## Comparing densities of states near the Fermi level among crystals of four elements

For 8 crystals of four elements, the densities of states near the Fermi level were computed with PBE. The program used was GPAW 26.7.0. The table summarises the results. All structures had been relaxed beforehand, using PBEsol. We should point out that the mean atomic mass is simply obtained from the formula and was not calculated.

| crystal | structure | DOS within 0.2 eV of the Fermi level (states/eV per atom) | mean atomic mass (u) |
|---|---|---|---|
| NiPd2PtSi2 | P3m1 | 0.4 | 87.13 |
| PtSnBi2O6 | R-3 | 0.3 | 82.77 |
| Ni4CuAgSn2 | R-3m | 0.5 | 80.45 |
| GaInSb2N4 | P3m1 | 0.2 | 60.51 |
| HfTiV2N4 | P2/m | 0.5 | 48.03 |
| ZrSi3Ge2C2 | Cm | 0.1 | 43.10 |
| SrCaRu2O6 | I-42m | 0.5 | 42.58 |
| Si3GeSnC3 | Pm | 0.2 | 38.95 |

For the crystals listed, density of states near the Fermi level and mean atomic mass appear to be unrelated. The 3 crystals that contain silicon have a mean density of states near the Fermi level of 0.2 states/eV per atom, while the others have a mean of 0.4 states/eV per atom.